Below you'll find lattice parameter a and density for 7 crystals of the CsCl type. These are calculated values (HSE06, run in VASP 6.6.1). The values for mean atomic mass follow from the formula alone and weren't calculated.

```
crystal  mean atomic mass (u)  a (Å)  density (g/cm³)
TiSi                    37.98   3.09             4.30
SrO                     51.81   3.11             5.73
RuSi                    64.58   2.90             8.80
GaRu                    85.40   2.99            10.56
CuAg                    85.71   3.10             9.57
AgRu                   104.47   3.12            11.43
AlPt                   111.03   3.06            12.81
```

AlPt has the highest density in the table (12.81 g/cm³), and TiSi has the lowest density (4.30 g/cm³). There is a general tendency for the density to be higher where the mean atomic mass is higher, with some exceptions. CuAg doesn't fit that tendency. Its mean atomic mass is higher than that of GaRu (85.71 u against 85.40 u), yet its density is lower (9.57 g/cm³ against 10.56 g/cm³). Even though its atoms are heavier, CuAg comes out less dense than GaRu. The reason is the volume per atom, 14.879 Å³ for CuAg versus 13.429 Å³ for GaRu. Since density is mean atomic mass divided by that volume, the extra room more than cancels the extra mass.